### A look at the maximum zone-centre phonon frequency without LO shift, lattice parameter a and density of crystals of space group Pm-3m that contain carbon

What follows is a table of maximum zone-centre phonon frequency without LO shift, lattice parameter a and density for 14 crystals of space group Pm-3m that contain carbon, all of it calculated with PET-OMat-S in UPET 0.3.1.

| crystal | max. phonon at Γ, no LO shift (cm⁻¹) | a (Å) | density (g/cm³) |
|---|---|---|---|
| Sc3InC | 428.53 | 4.56 | 4.59 |
| Ti4C3N | 594.80 | 4.31 | 5.00 |
| Ti3InC | 642.75 | 4.25 | 5.86 |
| V4CN3 | 608.65 | 4.14 | 6.05 |
| Cr4C3N | 553.04 | 4.09 | 6.27 |
| LiCo3C | 644.96 | 3.72 | 6.33 |
| Zr3VC4 | 578.46 | 4.59 | 6.38 |
| AlFe3C | 680.78 | 3.73 | 6.58 |
| GaCd3C | 383.43 | 4.67 | 6.81 |
| GaFe3C | 666.36 | 3.74 | 7.92 |
| InFe3C | 569.26 | 3.85 | 8.56 |
| Hf3NbC4 | 582.70 | 4.61 | 11.49 |
| HfTa3C4 | 631.12 | 4.51 | 13.88 |
| Re3SnC | 575.07 | 4.16 | 15.90 |

The highest density in the table belongs to Re3SnC, at 15.90 g/cm³, and the lowest to Sc3InC, at 4.59 g/cm³. Here the density and the maximum zone-centre phonon frequency without LO shift appear to go their own ways. Here only one element changes, going down a group, and the density climbs at each step: AlFe3C 6.58 g/cm³, GaFe3C 7.92 g/cm³, InFe3C 8.56 g/cm³.